Crystals that contain mercury: mean nearest-neighbour distance and minimum direct gap

This page collects 10 crystals that contain mercury together with their mean nearest-neighbour distance and minimum direct gap, which we calculated with PBEsol+D3 using SIESTA. The mean atomic mass in the table was not calculated but simply worked out from each formula.

```
crystal	structure	mean nearest-neighbour distance (Å)	minimum direct gap (eV)	mean atomic mass (u)
Na2HgO2	I4/mmm	2.116	1.73	56
In2HgS4	I-4	2.492	1.10	80
HgAl2Se4	I-4	2.448	1.65	81
Zn2HgSe2S	I-4m2	2.422	0.61	87
Cd2HgS3	I-4m2	2.495	0.66	87
CdHgSeS	P3m1	2.525	0.19	106
In2HgSe4	I-4	2.617	0.49	107
MgHgTeSe	Pmm2	2.651	0.68	108
In2HgTe4	I-4	2.805	0.51	134
HgCdTe2	Pmn2_1	2.792	0.21	142
```

Sorting the table by minimum direct gap shows the mean atomic mass mostly falling, so crystals with a larger minimum direct gap usually have a lower mean atomic mass. In2HgTe4 and CdHgSeS break the pattern: In2HgTe4 has the larger minimum direct gap of the two (0.51 eV versus 0.19 eV), and still its mean atomic mass (134 u) is higher than that of CdHgSeS (106 u). A further exception is found in MgHgTeSe and Zn2HgSe2S, where MgHgTeSe has the larger minimum direct gap of the two (0.68 eV versus 0.61 eV) while its mean atomic mass (108 u) is higher than that of Zn2HgSe2S (87 u). Within the series In2HgS4 1.10 eV, In2HgSe4 0.49 eV, In2HgTe4 0.51 eV, where a single element moves down its group, the minimum direct gap goes up at some steps and down at others.